**Crystals that contain magnesium: calculated band gap, volume per atom and density**

For 12 crystals that contain magnesium, the band gap, volume per atom and density were calculated with PBEsol using GPAW 26.7.0, and the results are collected in the table below. Note on the mean atomic mass: it follows from the composition and is not an output of the calculations.

```
crystal               band gap (eV)  mean atomic mass (u)  volume per atom (Å³)  density (g/cm³)
Sr2Mg3As2O2 (I4/mmm)           1.21                 47.78                18.485              4.3
Mg2ZnCdSe4 (Cm)                1.38                 67.79                25.569              4.4
Ca2MgNi3H9 (P-3m1)             0.00                 19.31                 8.048              4.0
Mg2Zn4Se3S3 (P3m1)             1.62                 53.60                21.849              4.1
Mg2AlGaAu4 (P-3m1)             0.00                116.65                17.891             10.8
MgHg3O4 (P-4m2)                0.00                 86.26                15.992              9.0
Mg5In3 (P3m1)                  0.00                 58.25                23.177              4.2
MgZn7O8 (Fm-3m)                1.06                 38.12                 9.663              6.6
Mg2Hg4Te3Se3 (P3m1)            0.00                122.56                31.060              6.6
Mg2SiO4 (spinel)               4.97                 20.10                 9.485              3.5
MgZnMo2O8 (P2)                 2.36                 34.13                10.815              5.2
Mg5HgSe2S4 (P3m1)              1.27                 50.69                24.190              3.5
```

In terms of volume per atom, the extremes are Mg2Hg4Te3Se3 (31.060 Å³) and Ca2MgNi3H9 (8.048 Å³). Crystals with a higher mean atomic mass generally have a larger volume per atom as well, although the trend is not without exceptions. Mg2AlGaAu4 and Mg5HgSe2S4 go against this tendency. Mg2AlGaAu4 has the higher mean atomic mass (116.65 u against 50.69 u), yet its volume per atom is smaller (17.891 Å³ against 24.190 Å³). The mean volume per atom is 25.667 Å³ among the 4 crystals that contain selenium and 14.194 Å³ among the rest.